Data set on crystals of three elements: mean nearest-neighbour distance, formation energy and density

For 8 crystals of three elements, the mean nearest-neighbour distance, formation energy and density were computed with PBEsol using GPAW, and the results are collected in the following table.

| crystal | structure | mean nearest-neighbour distance (Å) | formation energy (eV/atom) | density (g/cm³) |
|---|---|---|---|---|
| BaZrPb6 | P4/mmm | 3.33 | -0.21 | 10.642 |
| PtRuS4 | Cmmm | 2.32 | -0.22 | 6.695 |
| Zn2PbS3 | P-3m1 | 2.59 | -0.52 | 6.446 |
| Pd3PtGe4 | Cmc2_1 | 2.48 | -0.52 | 10.505 |
| HfV2Si6 | C222 | 2.51 | -0.54 | 6.044 |
| Na3LiS6 | Cm | 2.38 | -0.70 | 2.222 |
| CdSnO2 | Cm | 2.12 | -1.24 | 6.021 |
| CsSnBr3 | cubic perovskite | 3.13 | -1.35 | 4.226 |

In general, the density is higher where the formation energy is higher. This does not hold for PtRuS4 compared with Pd3PtGe4. With a higher formation energy, -0.22 eV/atom versus -0.52 eV/atom, PtRuS4 nonetheless has a lower density, 6.695 g/cm³ versus 10.505 g/cm³. The lowest density was calculated for Na3LiS6, 2.222 g/cm³, whereas BaZrPb6 reaches the highest density in the set, 10.642 g/cm³.